Computed work function and net spin moment per atom of selected single layers

In the table, calculated values of the work function and net spin moment per atom are given for 12 single layers. The calculations were performed with GPAW at the PBE level.

| crystal | work function (eV) | net moment per atom (μB) |
|---|---|---|
| ZrTiBi2Br2 | 4.39 | 0.070 |
| FeBiSbTe4 | 4.42 | 0.569 |
| VRhSn2Te6 | 4.81 | 0.203 |
| VBrO | 5.03 | 0.667 |
| CrTe2 | 5.15 | 0.794 |
| ZrHfMoSe6 | 5.30 | 0.216 |
| Cd2FeCoBr8 | 5.32 | 0.583 |
| TaNb2VS8 | 5.46 | 0.129 |
| Zr2VSe6 | 5.51 | 0.128 |
| VPtSe2S2 | 5.52 | 0.172 |
| VSnS4 | 6.03 | 0.126 |
| InFe3Cl4O4 | 6.45 | 1.144 |

- The extremes of the net spin moment per atom are given by InFe3Cl4O4 with 1.144 μB at the upper end and by ZrTiBi2Br2 with 0.070 μB at the lower end.
- For the crystals listed, the net spin moment per atom does not follow the work function in any evident way.
- When the crystals are divided according to whether they contain iron, mean net spin moments per atom of 0.765 μB (for the 3 that do) and 0.278 μB (for the others) are found.
- For ZrTiBi2Br2 and FeBiSbTe4, the work function is nearly identical (4.39 eV and 4.42 eV), but the net spin moment per atom differs markedly (0.070 μB and 0.569 μB).